**Electron affinity, ionisation energy and minimum direct gap for a set of films with (0001) faces**

The table below gives the electron affinity, ionisation energy and minimum direct gap of 7 films with (0001) faces, calculated with LDA in VASP. Before these calculations, the structures were relaxed with PBE.

| crystal | crystal structure | film | electron affinity (eV) | ionisation energy (eV) | minimum direct gap (eV) |
|---|---|---|---|---|---|
| Sn3N4(0001) | P6_3/m | 6.9 Å | 5.91 | 6.12 | 0.20 |
| ZnSnO3(0001) | R-3 | 19.1 Å | 5.75 | 7.26 | 1.54 |
| Si3N4(0001) | P6_3/m | 5.9 Å | 4.23 | 6.44 | 2.21 |
| SiO2(0001) | – | 7 Å, O at the surface | 5.33 | 8.72 | 3.43 |
| AlGaO3(0001) | R-3 | 17.9 Å | 3.45 | 6.95 | 3.50 |
| AlN(0001) | P6_3/mmc | 6.3 Å | 2.54 | 5.73 | 3.80 |
| LiTaO3(0001) | R-3 | 19.3 Å | 2.70 | 7.06 | 4.38 |

The minimum direct gap and the electron affinity tend to move in opposite directions: crystals with a larger minimum direct gap mostly show a smaller electron affinity. An exception can be seen in SiO2(0001), whose minimum direct gap (3.43 eV) is larger than that of Si3N4(0001) (2.21 eV), while its electron affinity (5.33 eV) is larger than that of Si3N4(0001) (4.23 eV). Of the crystals in the table, LiTaO3(0001) has the largest minimum direct gap, at 4.38 eV, and Sn3N4(0001) has the smallest minimum direct gap, at 0.20 eV.